# Calculated defect formation energy and maximum gap near the Fermi level of selenium vacancies

Using GPAW at the r2SCAN+D3(BJ) level, the defect formation energy and maximum gap near the Fermi level were computed for 10 selenium vacancies, and the table below reports them.

| crystal | crystal structure | defect | defect formation energy (eV) | max. gap near the Fermi level (eV) |
|---|---|---|---|---|
| HfSeS | P2_1/m | Se vacancy, cell of 23 atoms | 3.936 | 1.51 |
| PtSnSe2S2 | P3m1 | Se vacancy (next to 3 Sn), cell of 23 atoms | 1.566 | 0.96 |
| As2Se3 | C2/m | Se vacancy (site 1 of 3), cell of 29 atoms | 1.195 | 0.92 |
| InSe | R3m | Se vacancy (site 2 of 2), cell of 27 atoms | 1.296 | 0.85 |
| SnSe2 | CdI2 type | Se vacancy, cell of 26 atoms | 2.067 | 0.59 |
| W2Se3S | C2/m | Se vacancy (site 3 of 3), cell of 23 atoms | 3.140 | 0.50 |
| In2TeSe | P3m1 | Se vacancy (site 1 of 2), cell of 31 atoms | 3.047 | 0.38 |
| Ga2TeSe | P6_3mc | Se vacancy, cell of 31 atoms | 3.541 | 0.32 |
| Bi3SbTe4Se2 | R3m | Se vacancy (site 2 of 2), cell of 29 atoms | 1.925 | 0.31 |
| Mo2Se3S | P-6m2 | Se vacancy (site 1 of 3), cell of 35 atoms | 3.033 | 0.28 |

Among all entries, the Se vacancy in HfSeS shows the highest defect formation energy and the Se vacancy in As2Se3 the lowest defect formation energy, with values of 3.936 eV and 1.195 eV respectively. The values for defect formation energy and maximum gap near the Fermi level appear unrelated in this table. The workflow considers neutral defects only, with energies for atoms taken from or given to the pure elements.